Calculated product of resistivity and mean free path and basal-plane Drude plasma energy for crystals of two elements

In this section we compare 10 crystals of two elements. With r2SCAN in the unnamed code, we calculate their product of resistivity and mean free path and basal-plane Drude plasma energy, which the table lists.

```
crystal,structure,resistivity × mean free path (×10⁻¹⁶ Ω m²),basal-plane Drude plasma energy (eV)
Nb2V,I4/mmm,4.7,7.6
Pd3Pt,P-6m2,4.9,6.9
Al4Cu,I4/m,6.9,9.6
VW2,I4/mmm,8.3,7.0
Ag3Sn,I4/mmm,11.2,7.2
V2In,I4/mmm,12.1,4.9
Ta2P3,P-6m2,17.4,3.4
MgPd3,I4/mmm,17.4,3.8
Pd2Mo,I4/mmm,17.4,2.7
ZrTi,P-6m2,18.8,3.6
```

The largest product of resistivity and mean free path we find is that of ZrTi, 18.8 ×10⁻¹⁶ Ω m², and the smallest product of resistivity and mean free path is that of Nb2V, 4.7 ×10⁻¹⁶ Ω m². The product of resistivity and mean free path and the basal-plane Drude plasma energy mostly move in opposite directions: a larger product of resistivity and mean free path usually comes with a lower basal-plane Drude plasma energy.

Ag3Sn does not follow this trend. Its product of resistivity and mean free path is larger than that of Pd3Pt (11.2 ×10⁻¹⁶ Ω m² against 4.9 ×10⁻¹⁶ Ω m²), but its basal-plane Drude plasma energy is higher (7.2 eV against 6.9 eV). Taking the 3 crystals that contain vanadium as one group, we obtain a mean product of resistivity and mean free path of 8.4 ×10⁻¹⁶ Ω m². The other crystals give 13.4 ×10⁻¹⁶ Ω m².